**The volume per atom and band gap of crystals of space group Amm2 from calculation**

The 12 crystals of space group Amm2 in the table were treated with r2SCAN+rVV10 in the unnamed code, and their volume per atom and band gap are given as calculated.

```
crystal,volume per atom (Å³),band gap (eV)
ZrHf3O8,11.0,4.97
ScTaPb2O6,13.6,3.26
Ba2ZrTiO6,13.9,3.23
YTaPb2O6,15.3,3.16
MgZnCd2S2O2,18.7,1.61
Al4As3P,22.1,1.60
Ga4As3P,21.9,1.29
In4As3P,27.4,0.32
ScNb2VB4,11.1,0.00
LaNiC2,13.8,0.00
Al3NiCuRu,12.9,0.00
Ta2Co4Si3Ge,12.6,0.00
```

No consistent trend links the volume per atom to the band gap here. Among these crystals, the volume per atom is largest for In4As3P (27.4 Å³) and smallest for ZrHf3O8 (11.0 Å³). Moving down the group gives no uniform change in volume per atom: Al4As3P 22.1 Å³, Ga4As3P 21.9 Å³, In4As3P 27.4 Å³. A mean volume per atom of 23.8 Å³ is found for the 3 crystals that contain phosphorus, compared with 13.7 Å³ for all others.